**Computed ionisation energy and minimum direct gap in films with (11-20) faces that contain sulfur**

For 13 films with (11-20) faces that contain sulfur, the ionisation energy and minimum direct gap were calculated with LDA, using GPAW. The values are collected below. The crystal structures were relaxed beforehand with PBE, a different method from the one used for these values.

| crystal | crystal structure | film | ionisation energy (eV) | minimum direct gap (eV) |
|---|---|---|---|---|
| SnPb2SeS2(11-20) | P3m1 | 6.4 Å | 4.71 | 0.741 |
| PbSnS2(11-20) | R-3m | 8.4 Å | 4.81 | 1.145 |
| CdHgTeS(11-20) | – | 8 Å, Te at the surface | 5.04 | 0.668 |
| GeSnTeS(11-20) | R3m | 4.2 Å | 5.06 | 1.365 |
| Ca2Zn2SeS3(11-20) | P3m1 | 10.4 Å | 5.27 | 2.098 |
| Cd2TeS(11-20) | – | 8 Å, Te at the surface | 5.85 | 1.692 |
| CdHg2S3(11-20) | P3m1 | 6.3 Å | 5.93 | 1.029 |
| ZnHg2SeS2(11-20) | P3m1 | 4.2 Å | 5.96 | 1.609 |
| CdHgS2(11-20) | – | 8 Å, S at the surface | 6.06 | 1.042 |
| MgZnSeS(11-20) | P3m1 | 12.1 Å | 6.24 | 2.134 |
| MgCdSeS(11-20) | P3m1 | 8.4 Å | 6.28 | 1.958 |
| CdS(11-20) | – | 8 Å, S at the surface | 6.40 | 1.688 |
| ZnS(11-20) | wurtzite | 7.7 Å | 6.44 | 2.455 |

No crystal here has a minimum direct gap above that of ZnS(11-20), which is 2.455 eV, and none has one below that of CdHgTeS(11-20), which is 0.668 eV. The minimum direct gap and the ionisation energy tend to go together. A larger minimum direct gap usually comes with a higher ionisation energy. One case against the tendency: Ca2Zn2SeS3(11-20) has a minimum direct gap of 2.098 eV and CdHgS2(11-20) one of 1.042 eV, but the ionisation energy of Ca2Zn2SeS3(11-20) (5.27 eV) is lower than that of CdHgS2(11-20) (6.06 eV). The 4 crystals that contain zinc have a mean minimum direct gap of 2.074 eV, the others one of 1.259 eV.